# Crystals with the cubic perovskite structure that contain oxygen: calculated lattice parameter a, density and band gap

For this part of the work we calculated the lattice parameter a, density and band gap of 10 crystals with the cubic perovskite structure that contain oxygen, using AM05 as implemented in SIESTA 5.4.2, and the results are collected in the table below. The mean atomic mass depends only on the formula, so it is not an outcome of the calculations.

```
crystal  a (Å)  mean atomic mass (u)  density (g/cm³)  band gap (eV)
SrTiO3   3.905                 36.70            5.118          1.796
SrHfO3   4.110                 62.82            7.515          3.637
AgNbO3   3.959                 49.75            6.659          1.287
SnPbO3   4.113                 74.78            8.921          0.710
TaAgO3   3.952                 67.36            9.059          1.750
AgSbO3   3.996                 55.53            7.226          0.000
CaSiO3   3.585                 23.23            4.188          3.599
PbZrO3   4.155                 69.28            8.019          2.304
CaHfO3   4.075                 53.31            6.543          3.581
SrTaO3   4.021                 63.31            8.085          0.000
```

- The highest density in the table belongs to TaAgO3 (9.059 g/cm³), and the lowest to CaSiO3 (4.188 g/cm³).
- There is a general tendency for the density to be higher where the mean atomic mass is higher, even if not every crystal follows it.
- This tendency does not hold everywhere. SnPbO3 has a higher mean atomic mass than TaAgO3 (74.78 u against 67.36 u), yet its density of 8.921 g/cm³ is lower than the 9.059 g/cm³ of TaAgO3.